Below are 15 crystals of space group C2. For each, the table gives maximum zone-centre phonon frequency without LO shift and volume per atom as calculated with PET-MAD-S 1.6 in UPET.

| crystal | max. phonon at Γ, no LO shift (cm⁻¹) | volume per atom (Å³) |
|---|---|---|
| Sc2B3N5 | 1223 | 8.8 |
| Nb2VCN2 | 677 | 10.4 |
| HfTiN2 | 606 | 10.7 |
| Sc3InB2N6 | 938 | 12.5 |
| Zr3Ge3N8 | 855 | 12.6 |
| ScIn3Bi2N6 | 532 | 13.8 |
| Si2SnO6 | 1065 | 14.3 |
| TiTaSi3Ge | 391 | 14.5 |
| Nb8AsP7 | 368 | 16.2 |
| Ta2Nb2AsP3 | 376 | 16.3 |
| Ga4As3F3 | 465 | 18.7 |
| Al5As2P3 | 423 | 21.4 |
| Al2AsP | 436 | 21.7 |
| In5As2P3 | 322 | 26.8 |
| Si5Sn7 | 423 | 28.4 |

Maximum zone-centre phonon frequency without LO shift ranges from 322 cm⁻¹ for In5As2P3 to 1223 cm⁻¹ for Sc2B3N5. There is a tendency here. Crystals with a larger volume per atom usually have a lower maximum zone-centre phonon frequency without LO shift. An example that breaks the trend is Si2SnO6, whose volume per atom of 14.3 Å³ is larger than the 10.7 Å³ of HfTiN2, but whose maximum zone-centre phonon frequency without LO shift of 1065 cm⁻¹ is higher than the 606 cm⁻¹ of HfTiN2. The mean maximum zone-centre phonon frequency without LO shift is 898 cm⁻¹ over the 3 crystals that contain scandium. Over the others it is 534 cm⁻¹. Similar volume per atom does not mean similar maximum zone-centre phonon frequency without LO shift here. Si2SnO6 and TiTaSi3Ge have 14.3 Å³ and 14.5 Å³, but 1065 cm⁻¹ and 391 cm⁻¹. Some of these crystals exist only on paper. Calculations of this kind cannot tell which ones can be made.